Crystals that contain hafnium: band gaps

We calculated band gaps for 7 crystals that contain hafnium. The method was LDA. The program was GPAW. The results are listed below. Before these calculations, all structures had been relaxed with r2SCAN. The mean atomic mass follows directly from the formula of each crystal.

```
crystal     structure  band gap (eV)  mean atomic mass (u)
Hf6CN5          P-3m1            0.0                    96
HfPtSi2        Pmn2_1            0.0                   107
Hf3C2        P6_3/mmc            0.0                   112
HfTiSe4        P2_1/m            0.2                    90
HfZnCu2Se4      I-42m            0.9                    86
HfSi3O8          Immm            3.4                    33
BaSrHf2O6        Imm2            3.7                    68
```

A larger band gap tends to go with a lower mean atomic mass. BaSrHf2O6 and HfSi3O8 run against this tendency. The band gap of BaSrHf2O6 is larger, at 3.7 eV against 3.4 eV. Yet its mean atomic mass is higher, at 68 u against 33 u. The band gaps here come from LDA. They are usually smaller than measured gaps.